### Computed distance to the site's neighbours and change in volume per atom for point defects in crystals that contain oxygen

What follows are the calculated distance to the site's neighbours and change in volume per atom of 8 point defects in crystals that contain oxygen. The method was MACE-MPA-0, and the program was MACE.

| crystal | crystal structure | defect | mean distance to neighbours (Å) | change in volume (%) |
|---|---|---|---|---|
| ScFeBi2O6 | R3 | Cd-doped, cell of 30 atoms | 2.4133 | -2.3 |
| SiO2 | C2 | 4.17% N | 1.6009 | 0.6 |
| NiO | I4/mmm | 12.5% Fe, +2.4% biaxial strain in the (001) plane | 2.1781 | 0.9 |
| Ta3VO10 | Amm2 | Hf-doped, cell of 42 atoms | 2.0147 | 0.9 |
| Zr3HfO8 | I-42m | Y-doped, cell of 48 atoms | 2.2540 | 1.3 |
| ZnSiO3 | R32 | Ga-doped, cell of 40 atoms | 2.0048 | 1.7 |
| Mg3Zn5O8 | Imm2 | Cd-doped, cell of 32 atoms | 2.2001 | 2.3 |
| YAlO3 | R-3c | 25% Cd | 2.2548 | 14.4 |

Sorting the crystals by change in volume per atom does not sort them by distance to the site's neighbours in any recognisable way. Of all the crystals here, Cd-doped ScFeBi2O6 has the largest distance to the site's neighbours, at 2.4133 Å. SiO2 with 4.17% N has the smallest, at 1.6009 Å.